Each row below is one of 10 films that contain arsenic, with its band gap, ionisation energy and mean nearest-neighbour distance as calculated by GPAW using PBEsol.

| crystal | crystal structure | film | band gap (eV) | ionisation energy (eV) | mean nearest-neighbour distance (Å) |
|---|---|---|---|---|---|
| AlIn2SbAs2(11-20) | P3m1 | 4.3 Å | 1.5 | 5.18 | 2.546 |
| Al2Ga2InAs5(11-20) | R3m | 8.1 Å | 1.0 | 5.14 | 2.463 |
| AlAs(11-20) | wurtzite | 12.1 Å | 1.5 | 5.43 | 2.437 |
| Ga2BiAs(11-20) | R3m | 4.2 Å | 1.1 | 4.82 | 2.498 |
| AlGa3SbAs3(010) | Cm | 4.1 Å | 1.5 | 5.23 | 2.439 |
| BaZn2AsP(101) | – | 8 Å, P at the surface | 0.7 | 4.48 | 2.573 |
| Al2AsP(100) | Pmn2_1 | 9.9 Å | 0.8 | 5.53 | 2.372 |
| AlInAsP(11-20) | P3m1 | 8.1 Å | 1.4 | 5.36 | 2.425 |
| Ga2AsCl(100) | Pmn2_1 | 8.0 Å | 1.2 | 5.31 | 2.406 |
| InAs(10-10) | wurtzite | 7.4 Å | 0.8 | 4.92 | 2.593 |

The ionisation energy spans from 4.48 eV for BaZn2AsP(101) up to 5.53 eV for Al2AsP(100). There is a general trend in the table for the ionisation energy to be lower where the mean nearest-neighbour distance is larger. An example that goes the other way: the mean nearest-neighbour distance of AlAs(11-20) (2.437 Å) is larger than that of Ga2AsCl(100) (2.406 Å), and still AlAs(11-20) has a higher ionisation energy, 5.43 eV compared with 5.31 eV. Grouping the rows helps here: the crystals that contain aluminium, 6 in all, have a mean ionisation energy of 5.31 eV, and the others have a mean of 4.88 eV.